For this exercise we calculated the effective electron mass, refractive index and minimum direct gap of 17 crystals that contain zirconium with PBEsol, using VASP 6.6.1, and collected the results in the table.

```
crystal	electron mass (mₑ)	long-wavelength refractive index	minimum direct gap (eV)
ZrRhAs (half-Heusler)	0.3	4.099	1.409
Ba2ZrPbO6 (Fm-3m)	0.4	2.279	2.392
Sr2ZrSnO6 (Fm-3m)	0.4	2.076	4.130
Ba2ZrSnO6 (Fm-3m)	0.5	2.156	4.180
KNaZrN2 (P-4m2)	0.5	2.416	1.744
Zr3Sn3N8 (R-3m)	0.5	2.898	1.757
ZrSi2GeO8 (P-1)	0.5	2.088	2.530
Ca3ZrTi2O9 (P-3m1)	0.6	2.348	2.412
ZrHfSO3 (Pmm2)	0.6	2.470	1.519
ZrSi3O8 (Fmm2)	0.7	1.475	4.961
BaZr2SnO6 (Pmm2)	0.8	2.335	2.958
ZrWMoO8 (Cm)	0.8	2.022	2.799
ZrTiO4 (P2_1/c)	0.9	2.540	2.162
ZrSO (P-4m2)	1.1	2.709	1.468
Zr3HfO8 (P-43m)	1.2	2.357	4.162
Zr3TiO8 (P-4m2)	1.2	2.513	2.313
SrZrAl2O6 (I-42m)	1.2	2.164	2.818
```

The refractive index ranges from 1.475 for ZrSi3O8 to 4.099 for ZrRhAs. Crystals with a larger minimum direct gap mostly have a lower refractive index, although this is a tendency rather than a strict rule. Zr3HfO8 and ZrSi2GeO8 go against this. The minimum direct gap is larger for Zr3HfO8 (4.162 eV) than for ZrSi2GeO8 (2.530 eV), whereas the refractive index of Zr3HfO8, 2.357, is higher than that of ZrSi2GeO8, 2.088. Compare also Ba2ZrSnO6 with ZrWMoO8. With 4.180 eV against 2.799 eV, Ba2ZrSnO6 has the larger minimum direct gap, while its refractive index is higher: 2.156 for Ba2ZrSnO6 and 2.022 for ZrWMoO8. Split the table into the 14 crystals that contain oxygen and the rest. The mean refractive index is 2.252 in the first group and 3.138 in the second.